Calculated work function and density of states near the Fermi level for films with (110) faces

The table below lists work function and density of states near the Fermi level for 13 films with (110) faces, all calculated with PBEsol in Quantum ESPRESSO. Structural relaxation was done separately and earlier, with PBE.

\begin{tabular}{lrrrr}
\hline
crystal & crystal structure & film & work function (eV) & DOS within 0.2 eV of the Fermi level (states/eV per atom) \\
\hline
V(110) & bcc & 12.7 Å & 4.85 & 1.7 \\
TaV4(110) & – & 8 Å, V at the surface & 4.29 & 1.5 \\
NiPtRu2(110) & P4mm & 7.6 Å & 5.21 & 1.4 \\
Nb(110) & bcc & 9.4 Å & 4.61 & 1.3 \\
TiCo(110) & CsCl type & 10.5 Å & 4.18 & 0.9 \\
K(110) & bcc & 14.9 Å & 2.40 & 0.9 \\
FeNi(110) & P4/mmm & 10.7 Å & 4.71 & 0.9 \\
HfTiSi4(110) & F222 & 8.5 Å & 4.17 & 0.6 \\
HfTiSi2(110) & P2\_1/m & 15.1 Å & 3.44 & 0.6 \\
ZrN(110) & rock salt & 8.1 Å & 2.98 & 0.5 \\
HfAuPd(110) & – & 10 Å, Au at the surface & 4.65 & 0.5 \\
InP(110) & rock salt & 7.8 Å & 4.90 & 0.4 \\
Ni2SiGe(110) & Pmm2 & 9.1 Å & 4.74 & 0.3 \\
\hline
\end{tabular}

We could not find any clear link between density of states near the Fermi level and work function in these results. For work function, the mean is 4.89 eV across the 3 crystals that contain nickel and 4.05 eV across the others. NiPtRu2(110) comes out on top for work function with 5.21 eV, while K(110) sits at the bottom with 2.40 eV.